Here we have 9 single layers, and the table gives their band gap, work function, mean nearest-neighbour distance and energy above the bulk as we calculate them with PBE+D3(BJ) in VASP.

| crystal | band gap (eV) | work function (eV) | mean nearest-neighbour distance (Å) | energy above the bulk (J/m²) |
|---|---|---|---|---|
| TiVS4 | 0.0 | 5.6 | 2.365 | 0.59 |
| Sr2CuI2O2 | 0.0 | 6.0 | 2.566 | 0.32 |
| LaTe3 | 0.0 | 4.9 | 3.171 | 0.52 |
| Nb3MoS8 | 0.0 | 6.0 | 2.439 | 0.57 |
| YCl | 0.0 | 4.8 | 2.766 | 0.23 |
| LaYTe6 | 0.0 | 4.9 | 3.134 | 0.44 |
| NiBBiN | 0.0 | 3.4 | 1.882 | 0.88 |
| ZrMo2S6 | 0.0 | 5.9 | 2.427 | 0.54 |
| TaWMoS6 | 0.0 | 5.7 | 2.417 | 0.59 |

NiBBiN has the highest energy above the bulk in the table, 0.88 J/m², and YCl has the lowest, 0.23 J/m². Mean nearest-neighbour distance and energy above the bulk tend to pull in opposite directions here: a larger mean nearest-neighbour distance usually comes with a lower energy above the bulk. Not every pair follows it. LaTe3 has a mean nearest-neighbour distance of 3.171 Å and Sr2CuI2O2 one of 2.566 Å, but the energy above the bulk of LaTe3 is 0.52 J/m², which is higher than the 0.32 J/m² of Sr2CuI2O2.